This screening covered 8 copper-doped crystals. Their change in volume per atom, substitution energy and density of states near the Fermi level were computed with r2SCAN in the unnamed plane-wave code and are collected in the table.

```
crystal      crystal structure                      defect  change in volume (%)  substitution energy (eV)  DOS within 0.4 eV of the Fermi level (states/eV per atom)
TiAg                    P4/nmm  Cu-doped, cell of 32 atoms                -0.960                      0.22                                                      0.513
AuPt                   WC type  Cu-doped, cell of 36 atoms                -0.876                     -0.46                                                      0.511
Al2GaCo3                P4/mmm  Cu-doped, cell of 24 atoms                -0.584                      0.86                                                      0.392
Ba3Zn2Au2P4              P-3m1  Cu-doped, cell of 44 atoms                -0.445                      0.47                                                      0.092
Al4RhRu3                 Im-3m  Cu-doped, cell of 32 atoms                -0.167                      1.28                                                      0.600
Ni2B                    I4/mcm  Cu-doped, cell of 24 atoms                 0.534                      0.53                                                      0.549
CrB                       Cmcm  Cu-doped, cell of 24 atoms                 0.547                      1.79                                                      0.598
AlCo                 CsCl type  Cu-doped, cell of 32 atoms                 0.919                      1.03                                                      0.466
```

Of all the crystals in the table, Cu-doped CrB has the highest substitution energy (1.79 eV) and Cu-doped AuPt has the lowest substitution energy (-0.46 eV). In this set, a higher substitution energy generally comes with a larger change in volume per atom, although the relation is not strict. Compare Cu-doped TiAg and Cu-doped AuPt. The substitution energy of Cu-doped TiAg (0.22 eV) is higher than that of Cu-doped AuPt (-0.46 eV), but the change in volume per atom of Cu-doped TiAg (-0.960 %) is smaller than that of Cu-doped AuPt (-0.876 %). The defect energies are given for neutral defects, with atoms exchanged with the pure elements.